Bulk modulus and Young's modulus for a set of crystals of three elements

For 11 crystals of three elements, the bulk modulus and Young's modulus were calculated with SevenNet-l3i5, using SevenNet, and are given in the following table.

| crystal | structure | bulk modulus (GPa) | Young's modulus (GPa) |
|---|---|---|---|
| Zr2NbO6 | Immm | 265.3 | 214.17 |
| CdPtPb | P-42m | 65.2 | 38.58 |
| Co5NiRu | Cm | 207.0 | 232.60 |
| Ba3LaSi8 | Cmmm | 58.9 | 49.87 |
| La2ScS3 | Immm | 89.6 | 89.89 |
| ZrTa3Si8 | Amm2 | 168.3 | 158.98 |
| ReMoO6 | P4/nmm | 133.9 | 183.19 |
| YTi3O6 | R3 | 168.8 | 125.06 |
| SnSiO4 | C2 | 24.3 | 38.37 |
| CoNi2Cu2 | R3m | 203.2 | 174.10 |
| CuAuSn8 | C222 | 48.0 | 23.19 |

The bulk modulus ranges from 24.3 GPa for SnSiO4 to 265.3 GPa for Zr2NbO6. The Young's modulus and the bulk modulus tend to rise together across the table. The tendency does not hold for ReMoO6 and YTi3O6. With a Young's modulus of 183.19 GPa, ReMoO6 exceeds YTi3O6 (125.06 GPa), but the bulk modulus of ReMoO6, 133.9 GPa, is lower than that of YTi3O6, 168.8 GPa.